**How point defects in crystals that contain silicon differ in maximum gap near the Fermi level and maximum atomic spin moment**

For 11 point defects in crystals that contain silicon, the maximum gap near the Fermi level and maximum atomic spin moment shown below come from calculations with PBEsol+D3(BJ), run in SIESTA. These values rest on structures that had already been relaxed with a different method, PBEsol.

| crystal | crystal structure | defect | max. gap near the Fermi level (eV) | max. spin moment of an atom (μB) |
|---|---|---|---|---|
| ZnSiAs2 | I-42d | As vacancy, cell of 31 atoms | 0.41 | 0.20 |
| Si3N4 | I-43d | N vacancy, cell of 27 atoms | 1.80 | 0.20 |
| Si2CO6 | C2 | 16.7% B | 6.09 | 0.21 |
| SiO2 | C2/c | B-doped, cell of 24 atoms | 5.51 | 0.22 |
| Zn4SiSnO8 | I-4 | Zn vacancy, cell of 27 atoms | 1.91 | 0.31 |
| Si5GeN8 | I-4 | N vacancy (next to 1 Ge and 2 Si), cell of 27 atoms | 1.21 | 0.31 |
| Mg2SiGeN4 | P2_1 | Mg vacancy (site 1 of 2), cell of 31 atoms | 2.77 | 0.44 |
| ZnCdSiO4 | I2_12_12_1 | P-doped, cell of 28 atoms | 0.70 | 0.61 |
| Si3Ge3N8 | R3 | C-doped, cell of 28 atoms | 1.98 | 0.66 |
| Si2GeN4 | Pm | Ge vacancy (site 2 of 2), cell of 27 atoms | 3.12 | 0.93 |
| SiGeO4 | P2_1 | Si vacancy, cell of 23 atoms | 1.81 | 0.97 |

No clear pattern links maximum atomic spin moment and maximum gap near the Fermi level among these crystals. On average, the maximum atomic spin moment comes to 0.66 μB for the 5 crystals that contain germanium, and to 0.29 μB for the rest.